Calculations with LDA in VASP 6.6.1 gave the work function and surface energy shown here. The table contains 7 films with (001) faces.

| crystal | crystal structure | film | work function (eV) | surface energy (J/m²) |
|---|---|---|---|---|
| TiNi(001) | Cmcm | 18.4 Å | 4.1 | 2.07 |
| Al(001) | fcc | 16.1 Å | 4.4 | 1.10 |
| Sr2CuO4(001) | I4/mmm | 12.1 Å | 4.1 | 0.69 |
| LiAg2(001) | P2/m | 13.5 Å | 3.6 | 0.93 |
| Ag(001) | fcc | 12.0 Å | 4.7 | 1.28 |
| TiB(001) | Pnma | 4.5 Å | 4.1 | 3.46 |
| HfN(001) | rock salt | 11.3 Å | 2.5 | 1.89 |

The work function varies without a clear pattern when the crystals are compared by surface energy.